Tin-doped crystals: calculated change in volume per atom and maximum atomic spin moment

For 12 tin-doped crystals, the change in volume per atom and maximum atomic spin moment were calculated with PBE in the unnamed code and are given in the table.

| crystal | crystal structure | defect | change in volume (%) | max. spin moment of an atom (μB) |
|---|---|---|---|---|
| KSbO3 | R-3 | Sn-doped, cell of 40 atoms | 0.708 | 0.116 |
| K2GeAs2 | Ibam | Sn-doped, cell of 30 atoms | 2.127 | 0.162 |
| Sc2Si2O7 | C2/m | Sn-doped, cell of 55 atoms | 1.029 | 0.174 |
| MnP4 | P-1 | Sn-doped, cell of 30 atoms | 3.209 | 0.268 |
| CoAs | Pnma | Sn-doped, cell of 32 atoms | 1.408 | 0.290 |
| FeReAs | P-62m | Sn-doped, cell of 27 atoms | 2.103 | 0.444 |
| Co3Ge2 | P-6m2 | Sn-doped, cell of 30 atoms | 1.564 | 0.958 |
| TaFe2 | P6_3/mmc | Sn-doped, cell of 36 atoms | 0.753 | 1.502 |
| CrCo2Si | Heusler | Sn-doped, cell of 32 atoms | 2.539 | 2.061 |
| Fe4AsP | P4mm | Sn-doped, cell of 24 atoms | 2.563 | 2.480 |
| VCr2AlO6 | R3 | Sn-doped, cell of 40 atoms | 3.103 | 2.487 |
| CrSb2 | Pnnm | Sn-doped, cell of 24 atoms | -0.196 | 2.917 |

Within this table, the change in volume per atom cannot be read from the maximum atomic spin moment. The largest change in volume per atom in the table belongs to Sn-doped MnP4, at 3.209 %, and the smallest to Sn-doped CrSb2, at -0.196 %.